Crystals of space group P6/mmm that contain nitrogen, band gap, density and volume per atom

6 crystals of space group P6/mmm that contain nitrogen, band gap, density and volume per atom. All values calculated with PBE in GPAW 26.7.0.

| crystal | band gap (eV) | density (g/cm³) | volume per atom (Å³) |
|---|---|---|---|
| Cs2Zn3TeN2 | 0.44 | 4.1 | 31.337 |
| Cs2Cd3SeN2 | 0.00 | 4.0 | 36.926 |
| Cs2Zn3SeN2 | 0.35 | 3.8 | 30.867 |
| Cs2Zn3SN2 | 0.30 | 3.5 | 30.661 |
| Cs2Zn3N2O | 0.00 | 3.5 | 30.410 |
| Li3N | 0.97 | 1.3 | 11.347 |

In most cases, the larger the volume per atom, the higher the density. Compare Cs2Cd3SeN2 and Cs2Zn3TeN2: volume per atom 36.926 Å³ against 31.337 Å³, density 4.0 g/cm³ against 4.1 g/cm³. Here the larger volume per atom comes with a density that is lower. Mean atomic mass (u) over volume per atom (Å³) gives density. A factor of 1.6605 converts the result to g/cm³. Down one group, with the other element fixed, the density increases step by step: Cs2Zn3SN2 3.5 g/cm³, Cs2Zn3SeN2 3.8 g/cm³, Cs2Zn3TeN2 4.1 g/cm³. Density: maximum 4.1 g/cm³ (Cs2Zn3TeN2), minimum 1.3 g/cm³ (Li3N). With PBE, calculated band gaps usually fall below measurement.